### Minimum optical phonon frequency, mean nearest-neighbour distance and maximum zone-centre phonon frequency without LO shift of crystals of space group P3m1

In this exercise we look at 9 crystals of space group P3m1. For each one, the minimum optical phonon frequency, mean nearest-neighbour distance and maximum zone-centre phonon frequency without LO shift were calculated with r2SCAN, using VASP.

| crystal | min. optical phonon at Γ (cm⁻¹) | mean nearest-neighbour distance (Å) | max. phonon at Γ, no LO shift (cm⁻¹) |
|---|---|---|---|
| SiC2 | 238.7 | 1.720 | 1130.9 |
| GaSnPbH | -74.5 | 2.161 | 1354.4 |
| YScAlN3 | 147.2 | 2.221 | 681.2 |
| Al3AsP2 | 84.4 | 2.382 | 443.8 |
| Si5Pb | 56.4 | 2.395 | 485.3 |
| SiGe2 | 71.5 | 2.404 | 408.1 |
| HfWSi | 109.4 | 2.544 | 434.5 |
| Mg2TeSe | 51.1 | 2.631 | 296.0 |
| In2SbAs | 35.3 | 2.700 | 203.9 |

- Comparing the columns, crystals with a higher maximum zone-centre phonon frequency without LO shift mostly have a smaller mean nearest-neighbour distance.
- A departure from this is found for GaSnPbH and SiC2. Although the maximum zone-centre phonon frequency without LO shift of GaSnPbH is higher (1354.4 cm⁻¹ versus 1130.9 cm⁻¹), its mean nearest-neighbour distance is larger (2.161 Å versus 1.720 Å).
- The mean nearest-neighbour distance ranges from 1.720 Å for SiC2 up to 2.700 Å for In2SbAs.

Before going on, check the phonon frequencies for negative values. A negative value here means the frequency is imaginary, and that in turn means the structure is not stable in this form.